# Crystals of space group R-3m compared by formation energy, density, volume per atom and maximum atomic spin moment

The table lists formation energy, density, volume per atom and maximum atomic spin moment for 9 crystals of space group R-3m. All values were calculated with PBE in VASP.

```
crystal     formation energy (eV/atom)  density (g/cm³)  volume per atom (Å³)  max. spin moment of an atom (μB)
NiAu                            0.1661             14.5                14.660                             0.443
Co3Pd2                          0.0911             10.0                12.904                             1.937
FeMo3                           0.1320              9.6                14.808                             2.123
Fe3SnPb                         0.1397              9.6                17.111                             2.234
LaNd                            0.0120              6.6                35.503                             3.290
BaMnO2                         -1.6634              5.9                15.896                             4.451
Mn2NCl                         -0.2005              5.2                12.688                             2.739
ScIn3Fe2S8                     -0.6733              4.2                21.460                             3.271
Li2MgMn3O8                     -2.0336              3.9                10.081                             2.793
```

Crystals with a higher formation energy tend to have a smaller maximum atomic spin moment. Fe3SnPb and Co3Pd2 go against this. Fe3SnPb has the higher formation energy (0.1397 eV/atom against 0.0911 eV/atom) but the larger maximum atomic spin moment (2.234 μB against 1.937 μB).

Here too the tendency fails. The formation energy of LaNd (0.0120 eV/atom) is higher than that of Li2MgMn3O8 (-2.0336 eV/atom), but the maximum atomic spin moment of LaNd (3.290 μB) is larger than that of Li2MgMn3O8 (2.793 μB). Split the table. The 3 crystals that contain manganese average 3.328 μB in maximum atomic spin moment, the remaining ones 2.216 μB. BaMnO2 has the largest maximum atomic spin moment in the table, 4.451 μB. NiAu has the smallest maximum atomic spin moment, 0.443 μB.